**Crystals of space group I-4: band gaps**

We calculated the band gaps of 10 crystals of space group I-4 with MS2, using GPAW, and the results are listed below. We did not relax the structures with the same method. They had already been relaxed with PBE. The mean atomic mass column is not computed by the method. It is fixed by the formula of each crystal.

<table>
<tr><th>crystal</th><th>band gap (eV)</th><th>mean atomic mass (u)</th></tr>
<tr><td>K2CdSiSe4</td><td>2.5</td><td>66.82</td></tr>
<tr><td>K2HgSiSe4</td><td>1.8</td><td>77.84</td></tr>
<tr><td>Al2GaBN4</td><td>3.4</td><td>23.82</td></tr>
<tr><td>GaPO4</td><td>5.1</td><td>27.45</td></tr>
<tr><td>LuYV2O8</td><td>2.9</td><td>41.15</td></tr>
<tr><td>AlGaAg2Te4</td><td>0.9</td><td>102.86</td></tr>
<tr><td>ZrHfSi2O8</td><td>4.6</td><td>37.82</td></tr>
<tr><td>AlPO4</td><td>6.1</td><td>20.33</td></tr>
<tr><td>SiGeO4</td><td>5.0</td><td>27.45</td></tr>
<tr><td>ZrHfGe2O8</td><td>4.3</td><td>45.25</td></tr>
</table>

Crystals with a higher mean atomic mass tend to have a smaller band gap, though not in every case. Not every pair follows this. For ZrHfSi2O8 the mean atomic mass is 37.82 u and the band gap is 4.6 eV. For Al2GaBN4 they are 23.82 u and 3.4 eV. So the higher mean atomic mass here comes with the larger band gap.

Some of these crystals exist only on paper, and calculations of this kind do not show whether they can be made.